Crystals of space group P4_2/mnm: minimum optical phonon frequency and formation energy

The table lists the minimum optical phonon frequency and formation energy of 6 crystals of space group P4_2/mnm. All values were calculated with PBEsol in VASP.

| crystal | min. optical phonon at Γ (cm⁻¹) | formation energy (eV/atom) |
|---|---|---|
| WO2 | 136.16 | -1.97 |
| WSe2 | -49.63 | -0.10 |
| MgAs2O6 | 94.08 | -1.63 |
| MgF2 | 83.33 | -3.57 |
| WS2 | -59.63 | -0.47 |
| PdF2 | -26.48 | -1.04 |

No crystal in the table has a formation energy above that of WSe2, which is -0.10 eV/atom. No crystal has one below that of MgF2, which is -3.57 eV/atom. Compare the minimum optical phonon frequency with the formation energy. Where the minimum optical phonon frequency is higher, the formation energy tends to be lower. Not every pair follows the trend. For WO2, the minimum optical phonon frequency is 136.16 cm⁻¹ and the formation energy is -1.97 eV/atom. For MgF2, they are 83.33 cm⁻¹ and -3.57 eV/atom. So WO2 has the higher minimum optical phonon frequency but the higher formation energy. The series WO2 -1.97 eV/atom, WS2 -0.47 eV/atom, WSe2 -0.10 eV/atom replaces one element by the next one down the group. Each step raises the formation energy. 3 crystals in the table contain tungsten. Their mean formation energy is -0.85 eV/atom. The mean for the others is -2.08 eV/atom.

Check the phonon table for negative frequencies. Each one stands for an imaginary frequency. Their presence means that this form of the structure is not stable.